# Crystals of two elements and their density and volume per atom

This table gives density and volume per atom for 9 crystals of two elements. The values are not measured. They were calculated with PBE, using the unnamed plane-wave code. The mean atomic mass in the table is not a result of the calculations. It follows directly from the chemical formula.

| crystal | density (g/cm³) | volume per atom (Å³) | mean atomic mass (u) |
|---|---|---|---|
| Ga4O (Pm-3m) | 5.5 | 17.77 | 59.0 |
| Si2I (P4/mmm) | 4.3 | 23.78 | 61.0 |
| NbAs (zinc blende) | 5.7 | 24.57 | 83.9 |
| TiTa2 (Pn-3m) | 9.0 | 25.28 | 136.6 |
| Sn3Se (Fm-3m) | 7.0 | 25.90 | 108.8 |
| GeBr (P6/mmm) | 4.6 | 27.72 | 76.3 |
| Sr3Os (Cu3Au type) | 6.0 | 31.29 | 113.3 |
| CsBr2 (fluorite) | 3.2 | 51.35 | 97.6 |
| KNa (rock salt) | 0.9 | 59.13 | 31.0 |

Crystals with a higher mean atomic mass mostly have a higher density as well. This is a tendency, not a strict rule. The tendency does not hold for CsBr2 and Ga4O. For CsBr2, the mean atomic mass is 97.6 u and the density is 3.2 g/cm³. For Ga4O, they are 59.0 u and 5.5 g/cm³. So CsBr2 has the higher mean atomic mass but the lower density. Why is CsBr2 less dense than Ga4O? Its atoms take up more room, with a volume per atom of 51.35 Å³ compared with 17.77 Å³. Since density is the mean atomic mass divided by the volume per atom, this outweighs the heavier atoms of CsBr2. The density is highest for TiTa2, at 9.0 g/cm³, and lowest for KNa, at 0.9 g/cm³.